Poisson's ratio, bulk modulus, volume per atom and shear modulus for crystals that contain tellurium

The table lists 6 crystals that contain tellurium with their Poisson's ratio, bulk modulus, volume per atom and shear modulus. All values were calculated with r2SCAN+D3(BJ) in VASP.

\begin{tabular}{lrrrrr}
\hline
crystal & structure & Poisson's ratio & bulk modulus (GPa) & volume per atom (Å³) & shear modulus (GPa) \\
\hline
PdTe2 & CdI2 type & 0.30 & 63.6 & 24.33 & 28.81 \\
PdTeSe & P3m1 & 0.36 & 67.7 & 21.85 & 20.17 \\
AlGaIn2Te4 & P3m1 & 0.26 & 24.4 & 33.32 & 14.25 \\
AlInTe2 & P-6m2 & 0.25 & 23.4 & 33.62 & 14.18 \\
CuTe & Pmmn & 0.28 & 32.6 & 22.41 & 17.21 \\
Cd4Te3Se & Pmm2 & 0.36 & 45.4 & 32.98 & 14.04 \\
\hline
\end{tabular}

In most cases, the crystal with the higher bulk modulus has the smaller volume per atom. Some pairs break this pattern. PdTe2 and CuTe go against this tendency. PdTe2 has the higher bulk modulus of the two (63.6 GPa against 32.6 GPa). Yet its volume per atom is larger (24.33 Å³ against 22.41 Å³). The volume per atom ranges from 21.85 Å³ for PdTeSe to 33.62 Å³ for AlInTe2.